For 8 crystals of two elements, magnetocrystalline anisotropy energies were calculated with PBEsol in the unnamed plane-wave code, and the table gives the results. Mean atomic masses come from the formulas, not from the calculations.

| crystal | mean atomic mass (u) | magnetic anisotropy, positive for an easy axis (meV/atom) |
|---|---|---|
| Mn4N (Pm-3m) | 47 | 0.000 |
| CoPt7 (Fm-3m) | 178 | 0.000 |
| AlFe7 (I4/mmm) | 52 | -0.019 |
| CrPd3 (Cu3Au type) | 93 | 0.000 |
| Mn3Ge (P6_3/mmc) | 59 | -0.154 |
| CrPt3 (Cu3Au type) | 159 | 0.000 |
| MnB2 (P6/mmm) | 26 | -0.023 |
| MnN (I4/mmm) | 34 | 0.060 |

Across these crystals, mean atomic mass and magnetocrystalline anisotropy energy appear unrelated. At the ends of the magnetocrystalline anisotropy energy range stand Mn3Ge, with -0.154 meV/atom, and MnN, with 0.060 meV/atom.